Transverse speed of sound and elastic constant C11 of crystals that contain vanadium

Listed below are 8 crystals that contain vanadium with their transverse speed of sound and elastic constant C11, as obtained from PBEsol calculations in VASP 6.6.1.

| crystal | transverse speed of sound (km/s) | C11 (GPa) |
|---|---|---|
| VSi2 (P6_422) | 5.75 | 394.94 |
| Li2NbVO6 (R-3) | 4.90 | 288.20 |
| Hf3VN4 (P4/mmm) | 3.60 | 527.65 |
| TaVN (P3m1) | 3.47 | 485.79 |
| LuYV2O8 (I-4) | 3.21 | 259.31 |
| V2O3 (R-3m) | 2.99 | 249.02 |
| LaVO4 (I4_1/amd) | 2.72 | 199.27 |
| BaNaVF6 (P312) | 2.26 | 74.21 |

For most crystals in the table, a higher elastic constant C11 is accompanied by a higher transverse speed of sound. Against this tendency, the transverse speed of sound of Hf3VN4 (3.60 km/s) is lower than that of VSi2 (5.75 km/s), even though the elastic constant C11 of Hf3VN4 (527.65 GPa) is higher than that of VSi2 (394.94 GPa). The highest elastic constant C11 in the table is found for Hf3VN4 (527.65 GPa), the lowest for BaNaVF6 (74.21 GPa).